## Calculated formation energy and lattice parameter a of crystals of space group P3m1 that contain lead

Using LDA as implemented in VASP, we computed the formation energy and lattice parameter a of 15 crystals of space group P3m1 that contain lead. The table below summarizes these values. Unlike the other columns, the mean atomic mass comes from the formula rather than from the calculations.

```
crystal   mean atomic mass (u)  formation energy (eV/atom)   a (Å)
CdPbS2                      96                     −0.4761  4.1136
MgPbTeSe                   110                     −0.5870  4.2468
CdPbTeSe                   132                     −0.2676  4.3002
SiPbAs2                     96                      0.2661  4.3433
CdPbSe2                    119                     −0.3620  4.2715
Si2SnPb                     96                      0.3055  4.2577
HgPbSe2                    141                     −0.1905  4.2972
MgPbSe2                     97                     −0.7058  4.2146
GePbCO                      77                     −0.1438  3.2808
Ge3Pb                      106                      0.2089  4.1753
Si5Pb                       58                      0.2525  3.9736
SiSnPb2                    140                      0.3588  4.4947
CdPbTe2                    144                     −0.1903  4.5272
SnPb3                      185                      0.2717  4.7457
ZnPbTeSe                   120                     −0.2888  4.0612
```

The lattice parameter a and the mean atomic mass largely move together, so a larger lattice parameter a mostly comes with a higher mean atomic mass. An exception is SiPbAs2: its lattice parameter a is larger than that of ZnPbTeSe (4.3433 Å against 4.0612 Å), yet its mean atomic mass is lower (96 u against 120 u).

The mean lattice parameter a is 4.4994 Å among the 3 crystals that contain tin and 4.1504 Å among the rest. Of all the entries, SnPb3 reaches the largest lattice parameter a, 4.7457 Å, whereas GePbCO shows the smallest, 3.2808 Å.